Calculated values of ionisation energy and minimum direct gap for films with (110) faces

Calculations with PBE+D3, carried out in GPAW 26.7.0, gave the ionisation energy and minimum direct gap of 6 films with (110) faces shown in the table. All crystal structures had been relaxed with r2SCAN before these calculations.

| crystal | crystal structure | film | ionisation energy (eV) | minimum direct gap (eV) |
|---|---|---|---|---|
| SiGeO4(110) | C222_1 | 14.9 Å | 8.18 | 4.4 |
| SiO2(110) | rutile | 14.8 Å | 7.75 | 3.9 |
| AgGaS2(110) | I-42d | 8.2 Å | 5.96 | 1.8 |
| AlN(110) | zinc blende | 6.2 Å | 5.68 | 2.7 |
| MgSnAs2(110) | I-42d | 4.3 Å | 5.42 | 1.3 |
| InAs(110) | zinc blende | 12.9 Å | 4.75 | 0.6 |

Among these crystals, the ionisation energy reached its maximum of 8.18 eV for SiGeO4(110) and its minimum of 4.75 eV for InAs(110). In most cases, a larger minimum direct gap was accompanied by a higher ionisation energy. For AlN(110) and AgGaS2(110), the relation was reversed: AlN(110) had the larger minimum direct gap (2.7 eV, compared with 1.8 eV), yet its ionisation energy (5.68 eV) was lower than that of AgGaS2(110) (5.96 eV).